Calculated Fermi velocity, density of states near the Fermi level and formation energy of crystals that contain rubidium

We begin with a table of 8 crystals that contain rubidium and their Fermi velocity, density of states near the Fermi level and formation energy. The values come from calculations with PBEsol, carried out in GPAW. The mean atomic mass follows from the formula alone, so it is not among the calculated results.

| crystal | structure | mean Fermi velocity (×10⁵ m/s) | DOS within 0.2 eV of the Fermi level (states/eV per atom) | mean atomic mass (u) | formation energy (eV/atom) |
|---|---|---|---|---|---|
| RbO | zinc blende | 0.71 | 4.5 | 50.73 | -0.2618 |
| RbVO2 | P4/mmm | 1.54 | 1.0 | 42.10 | -0.5483 |
| RbMnTe2 | I-4m2 | 3.93 | 0.4 | 98.90 | -0.3634 |
| Cs3Rb | Fm-3m | 4.46 | 1.1 | 121.05 | -0.0071 |
| RbN2 | I4/mmm | 3.48 | 0.6 | 37.83 | -0.1831 |
| CsRb | P2_1/m | 4.68 | 1.0 | 109.19 | -0.0073 |
| RbTiSeO | Pmm2 | 1.94 | 0.5 | 57.08 | -1.5359 |
| RbO | rock salt | 1.45 | 3.4 | 50.73 | -0.3952 |

If we compare the Fermi velocity with the mean atomic mass, we see a general tendency for a higher Fermi velocity to come with a higher mean atomic mass. We should not read too much into this tendency. For RbN2 the Fermi velocity is 3.48 ×10⁵ m/s and for RbO (zinc blende) it is 0.71 ×10⁵ m/s, so RbN2 has the higher Fermi velocity. Its mean atomic mass, however, is lower, at 37.83 u against 50.73 u. The mean Fermi velocity is 1.41 ×10⁵ m/s for the 4 crystals that contain oxygen, and 4.14 ×10⁵ m/s for those that do not. The Fermi velocity ranges from 0.71 ×10⁵ m/s for RbO (zinc blende) to 4.68 ×10⁵ m/s for CsRb.